Young's modulus, elastic constant C13, longitudinal speed of sound and elastic constant C12 for a set of crystals of space group P3m1

We report calculated Young's modulus, elastic constant C13, longitudinal speed of sound and elastic constant C12 for 7 crystals of space group P3m1. Calculations used PBE+D3 in SIESTA 5.4.2.

| crystal | Young's modulus (GPa) | C13 (GPa) | longitudinal speed of sound (km/s) | C12 (GPa) |
|---|---|---|---|---|
| AlGaSbAs | 85.3 | 25.28 | 4.8 | 38.97 |
| Cd2HgTe3 | 29.0 | 26.39 | 2.9 | 30.51 |
| AlGaSbP | 91.3 | 27.88 | 5.2 | 40.60 |
| Zn2TeSe | 54.5 | 29.86 | 3.8 | 39.03 |
| Zn3CdSe4 | 54.6 | 42.43 | 4.1 | 52.30 |
| ZnCdSeS | 52.0 | 49.89 | 4.2 | 51.37 |
| Zn3CdO4 | 81.4 | 94.40 | 5.1 | 87.16 |

The highest longitudinal speed of sound is found for AlGaSbP, the lowest longitudinal speed of sound for Cd2HgTe3. A higher longitudinal speed of sound is mostly accompanied by a higher Young's modulus. Compared with Zn2TeSe, ZnCdSeS has a higher longitudinal speed of sound (4.2 km/s against 3.8 km/s), while its Young's modulus is lower (52.0 GPa against 54.5 GPa).